Maximum shift of a host atom, maximum gap near the Fermi level and outward shift of the neighbours of sulfur vacancies

This table gives calculated values of the maximum shift of a host atom, maximum gap near the Fermi level and outward shift of the neighbours for 12 sulfur vacancies. All calculations were carried out with GFN1-xTB in tblite 0.8.0.

```
crystal,crystal structure,defect,max. shift of a host atom (Å),max. gap near the Fermi level (eV),mean outward shift of neighbours (Å)
W3Se2S4,P3m1,"S vacancy (site 1 of 4), cell of 35 atoms",0.1,0.28,-0.06
W3MoS8,P-6m2,"S vacancy (site 2 of 4), cell of 47 atoms",0.1,0.20,-0.06
W2SeS3,Pmm2,"S vacancy (site 1 of 3), cell of 23 atoms",0.1,0.27,-0.06
W4Se5S3,Cm,"S vacancy (site 3 of 3), cell of 23 atoms",0.1,0.23,-0.06
W4TeS7,P3m1,"S vacancy (site 7 of 7), cell of 35 atoms",0.1,0.48,-0.10
W3MoSe3S5,Cm,"S vacancy (site 5 of 5), cell of 23 atoms",0.1,0.34,-0.08
WSeS,–,"S vacancy, sheet, cell of 35 atoms",0.2,1.36,-0.06
WMoSe2S2,P3m1,"S vacancy (site 2 of 4), cell of 35 atoms",0.2,0.48,-0.13
W2MoS6,–,"S vacancy (next to 2 Mo and 1 W), sheet, cell of 26 atoms",0.2,1.11,-0.09
PtS2,–,"S vacancy, sheet, cell of 35 atoms",0.2,0.78,-0.17
MoSeS,–,"S vacancy, sheet, cell of 35 atoms",0.2,0.87,-0.10
TiS2,Fd-3m,"S vacancy, cell of 23 atoms",0.4,0.67,0.35
```

The maximum gap near the Fermi level ranges from 0.20 eV for the S vacancy in W3MoS8 to 1.36 eV for the S vacancy in WSeS. On the whole, the maximum shift of a host atom is larger where the maximum gap near the Fermi level is larger. Compare the S vacancy in WSeS with the S vacancy in TiS2: the S vacancy in WSeS has the larger maximum gap near the Fermi level (1.36 eV against 0.67 eV) but the smaller maximum shift of a host atom (0.2 Å against 0.4 Å).